The table lists distance to the site's neighbours, change in volume per atom and substitution energy for 10 silicon-doped crystals, calculated with LDA in GPAW.

| crystal | crystal structure | defect | mean distance to neighbours (Å) | change in volume (%) | substitution energy (eV) |
|---|---|---|---|---|---|
| C | diamond | Si-doped, cell of 54 atoms | 1.7165 | 3.060 | 4.47 |
| BAs | P6_3/mmc | Si-doped, cell of 48 atoms | 1.9269 | −1.319 | 0.70 |
| GaP | zinc blende | Si-doped, cell of 32 atoms | 2.3608 | 0.461 | 1.70 |
| AlGaIn4As6 | P3m1 | Si-doped, cell of 36 atoms | 2.3913 | −0.952 | 0.79 |
| Al4GaP5 | I-4 | Si-doped, cell of 30 atoms | 2.4024 | 0.861 | 2.71 |
| AlCuSe2 | I-42d | Si-doped, cell of 32 atoms | 2.4413 | 0.481 | 2.43 |
| AlIn2AsP2 | P3m1 | Si-doped, cell of 24 atoms | 2.5150 | −0.507 | 1.29 |
| BaAl4 | I4/mmm | Si-doped, +1.5% biaxial strain in the (001) plane, cell of 25 atoms | 2.6043 | −1.202 | −0.12 |
| Mg2SnPCl3 | P4/mmm | Si-doped, cell of 28 atoms | 2.6705 | 0.622 | 0.93 |
| YTi2Ga4 | I4/mmm | Si-doped, cell of 28 atoms | 2.7247 | −0.477 | −0.22 |

The table shows a tendency for substitution energy to follow change in volume per atom. Crystals with a larger change in volume per atom mostly have a higher substitution energy. Compare Si-doped Mg2SnPCl3 and Si-doped GaP: change in volume per atom is 0.622 % and 0.461 %, substitution energy is 0.93 eV and 1.70 eV. So Si-doped Mg2SnPCl3 has the larger change in volume per atom but the lower substitution energy. Substitution energy ranges from −0.22 eV for Si-doped YTi2Ga4 to 4.47 eV for Si-doped C. Defects here carry no charge. Energies are given for atoms exchanged with the pure elements.